**Crystals that contain chlorine: formation energy, volume per atom and density**

For 17 crystals that contain chlorine, the formation energy, volume per atom and density were calculated with PET-OMat-S+D3(BJ) using UPET. The results are given below. The mean atomic mass is not a calculated result but follows from the formula.

| crystal | formation energy (eV/atom) | volume per atom (Å³) | density (g/cm³) | mean atomic mass (u) |
|---|---|---|---|---|
| YCl3 (P6_3/m) | -2.603 | 23.283 | 3.482 | 48.8 |
| LuScCl6 (R3) | -2.502 | 26.975 | 3.329 | 54.1 |
| KCl (rock salt) | -2.226 | 30.709 | 2.015 | 37.3 |
| RbCl (rock salt) | -2.206 | 35.754 | 2.808 | 60.5 |
| K3Na2Cl5 (Immm) | -2.146 | 27.142 | 2.083 | 34.1 |
| AlCl3 (R-3) | -1.826 | 22.291 | 2.483 | 33.3 |
| CsPbCl3 (cubic perovskite) | -1.783 | 36.397 | 4.074 | 89.3 |
| CsKPb2Cl6 (P4/mmm) | -1.723 | 35.934 | 3.693 | 79.9 |
| CsRbTl2BrCl5 (Imm2) | -1.529 | 35.549 | 4.131 | 88.4 |
| Cs3La3Si2Cl4 (Cc) | -1.345 | 37.200 | 3.770 | 84.5 |
| TaNbBr5Cl3 (P1) | -1.309 | 27.561 | 4.698 | 78.0 |
| Nb2Br5Cl3 (Cm) | -1.286 | 27.676 | 4.150 | 69.2 |
| RbAuCl3 (C2/m) | -1.253 | 29.276 | 4.410 | 77.8 |
| TaI2Cl2 (Immm) | -1.213 | 29.948 | 5.608 | 101.1 |
| InAgCl4 (C2/m) | -1.127 | 25.121 | 4.016 | 60.7 |
| Cs2Ag4IBrCl4 (Pm) | -1.092 | 30.782 | 4.702 | 87.2 |
| Rb2Au2I3Cl3 (P1) | -1.083 | 34.755 | 5.026 | 105.2 |

The mean atomic mass is mostly higher where the volume per atom is larger, though not in every case. The tendency does not hold for RbCl and TaI2Cl2. The volume per atom of RbCl is larger, 35.754 Å³ against 29.948 Å³, but its mean atomic mass, 60.5 u, is lower than that of TaI2Cl2, 101.1 u. Cs3La3Si2Cl4 and Rb2Au2I3Cl3 form a further exception: Cs3La3Si2Cl4 has the larger volume per atom (37.200 Å³ against 34.755 Å³), yet its mean atomic mass is lower than that of Rb2Au2I3Cl3 (84.5 u against 105.2 u). Of the crystals listed, Cs3La3Si2Cl4 has the largest volume per atom (37.200 Å³) and AlCl3 the smallest volume per atom (22.291 Å³).